Using SevenNet 0.13.0 and the SevenNet-0 method, we computed the mean nearest-neighbour distance, maximum zone-centre phonon frequency without LO shift and formation energy for 9 crystals of space group I4mm, and the table gathers them in one place. The mean atomic mass in the table is not a result of the calculations. It follows directly from the chemical formula.

<table>
<tr><th>crystal</th><th>mean nearest-neighbour distance (Å)</th><th>mean atomic mass (u)</th><th>max. phonon at Γ, no LO shift (cm⁻¹)</th><th>formation energy (eV/atom)</th></tr>
<tr><td>LaLuMgO4</td><td>2.051</td><td>57.5</td><td>759</td><td>-3.13</td></tr>
<tr><td>LaMgTiO4</td><td>1.929</td><td>39.3</td><td>748</td><td>-2.63</td></tr>
<tr><td>SrTiCuO4</td><td>2.024</td><td>37.6</td><td>715</td><td>-2.05</td></tr>
<tr><td>ZrHf2CN2</td><td>2.274</td><td>81.4</td><td>585</td><td>-1.54</td></tr>
<tr><td>ScGaInN3</td><td>2.128</td><td>45.3</td><td>548</td><td>-0.55</td></tr>
<tr><td>InBiSO2</td><td>2.402</td><td>77.6</td><td>517</td><td>-1.02</td></tr>
<tr><td>SnPbSO2</td><td>2.386</td><td>78.0</td><td>510</td><td>-0.86</td></tr>
<tr><td>InBiSeO2</td><td>2.428</td><td>87.0</td><td>484</td><td>-1.06</td></tr>
<tr><td>InBiTeO2</td><td>2.475</td><td>96.7</td><td>432</td><td>-1.04</td></tr>
</table>

Of all the crystals in the table, LaLuMgO4 has the highest maximum zone-centre phonon frequency without LO shift, at 759 cm⁻¹, and InBiTeO2 has the lowest, at 432 cm⁻¹. There is a general tendency in the table for a larger mean nearest-neighbour distance to go along with a lower maximum zone-centre phonon frequency without LO shift. One exception is LaLuMgO4. Its mean nearest-neighbour distance of 2.051 Å is larger than the 1.929 Å of LaMgTiO4, but its maximum zone-centre phonon frequency without LO shift, at 759 cm⁻¹, is higher than that of LaMgTiO4, at 748 cm⁻¹.